**Values of density and density of states near the Fermi level in a set of crystals of space group P6_3/mmc**

All entries in the table come from vdW-DF-cx calculations in VASP and give the density and density of states near the Fermi level of 7 crystals of space group P6_3/mmc.

```
crystal,density (g/cm³),DOS within 0.2 eV of the Fermi level (states/eV per atom)
Hf2InC,11.6,0.3
Zr2AlC,5.4,0.3
Ti2AlC,4.1,0.3
Ti2GeC,5.7,0.4
Ti2SnC,6.4,0.5
V2AlC,5.0,0.6
Cr2AlC,5.5,0.8
```

Compared across the table, density and density of states near the Fermi level follow no evident pattern. Of all entries, Hf2InC has the highest density, at 11.6 g/cm³, and Ti2AlC the lowest density, at 4.1 g/cm³. Zr2AlC and Cr2AlC have nearly the same density, 5.4 g/cm³ and 5.5 g/cm³, but their density of states near the Fermi level differs clearly, 0.3 states/eV per atom against 0.8 states/eV per atom. Averaged over the 4 crystals that contain aluminium, the density is 5.0 g/cm³, against 7.9 g/cm³ for the rest.